**Volume per atom and density of crystals of three elements**

The table below lists the volume per atom and density of 9 crystals of three elements, as calculated with PBE in the unnamed code. The mean atomic mass follows from the formula and is therefore not a calculated result.

```
crystal	volume per atom (Å³)	density (g/cm³)	mean atomic mass (u)
Li3NiPd (Pm-3m)	18.8	3.3	37.2
B3Sb2P (P4/mmm)	21.5	4.0	51.2
Ti2SnS (P6/mmm)	22.2	4.6	61.6
Ga3AlAs4 (P-4m2)	23.7	4.7	67.0
CdGeAs2 (chalcopyrite)	26.3	5.3	83.7
ZrIn2Te2 (P-3m1)	31.3	6.1	115.2
Nb2MoTe6 (P-3m1)	28.8	6.7	116.4
TaMo2C3 (R3m)	16.7	6.8	68.1
Zn3In4O (P-3m1)	20.1	6.9	83.9
```

- The density is highest for Zn3In4O, at 6.9 g/cm³, and lowest for Li3NiPd, at 3.3 g/cm³.
- A tendency can be seen in the table: a higher mean atomic mass mostly comes with a higher density.
- An exception is ZrIn2Te2. Its mean atomic mass of 115.2 u exceeds the 68.1 u of TaMo2C3, but its density, 6.1 g/cm³, is lower than that of TaMo2C3, 6.8 g/cm³.
- The volume per atom of ZrIn2Te2 is 31.3 Å³, whereas that of TaMo2C3 is 16.7 Å³. This difference outweighs the heavier atoms of ZrIn2Te2 and makes it the less dense crystal.
- With mean atomic mass values of 67.0 u and 68.1 u, Ga3AlAs4 and TaMo2C3 are close in this respect. Their densities, 4.7 g/cm³ and 6.8 g/cm³, are not.